## Calculated distance to the site's neighbours, change in volume per atom and substitution energy for a set of cobalt-doped crystals

The distance to the site's neighbours, change in volume per atom and substitution energy of 12 cobalt-doped crystals were determined by PET-OMat-S+D3(BJ) calculations in UPET and are presented below.

| crystal | crystal structure | defect | mean distance to neighbours (Å) | change in volume (%) | substitution energy (eV) |
|---|---|---|---|---|---|
| ZnGa2S4 | I-4 | Co-doped, cell of 35 atoms | 2.2356 | −0.36 | 2.09 |
| Ga2In2Se3S | P3m1 | Co-doped, cell of 32 atoms | 2.3845 | −1.79 | 1.88 |
| GaInS2 | P6_3mc | Co-doped, cell of 32 atoms | 2.2988 | −1.81 | 1.75 |
| AlGaAg2Te4 | I-4 | Co-doped, cell of 32 atoms | 2.5242 | −1.10 | 1.75 |
| CuAg3Cl4 | P-43m | Co-doped, cell of 32 atoms | 2.2925 | 0.29 | 0.81 |
| NiCu2 | fluorite | Co-doped, cell of 24 atoms | 2.3321 | 0.24 | 0.73 |
| CuInS2 | I-42d | Co-doped, cell of 32 atoms | 2.2582 | 0.07 | 0.62 |
| TiPtGe | half-Heusler | Co-doped, cell of 24 atoms | 2.4454 | −2.02 | 0.60 |
| RuAs2 | Pnnm | Co-doped, cell of 24 atoms | 2.4009 | −1.16 | 0.34 |
| RuSb2 | Pnnm | Co-doped, cell of 24 atoms | 2.5850 | −0.73 | 0.31 |
| Ru4Si3Ge | R3 | Co-doped, cell of 32 atoms | 2.6566 | −0.93 | 0.21 |
| Mn4Al11 | P-1 | Co-doped, cell of 30 atoms | 2.5849 | −0.27 | −0.33 |

The substitution energy generally runs counter to the distance to the site's neighbours, being lower in crystals whose distance to the site's neighbours is larger. A counterexample is given by Co-doped Ga2In2Se3S and Co-doped CuInS2. With a distance to the site's neighbours of 2.3845 Å, Co-doped Ga2In2Se3S exceeds Co-doped CuInS2 (2.2582 Å) in this respect, but its substitution energy, 1.88 eV, is higher than the 0.62 eV found for Co-doped CuInS2. The distance to the site's neighbours of Co-doped Ga2In2Se3S (2.3845 Å) is close to that of Co-doped RuAs2 (2.4009 Å), whereas their substitution energy values, 1.88 eV and 0.34 eV, are distinctly different. For the 4 entries that contain sulfur, the mean distance to the site's neighbours amounts to 2.2943 Å, as against 2.4777 Å for the rest. Of all entries, Co-doped Ru4Si3Ge shows the largest distance to the site's neighbours, 2.6566 Å, whereas the distance to the site's neighbours of Co-doped ZnGa2S4, 2.2356 Å, is the smallest. Defect energies are reported for neutral defects, with atoms exchanged against the pure elements.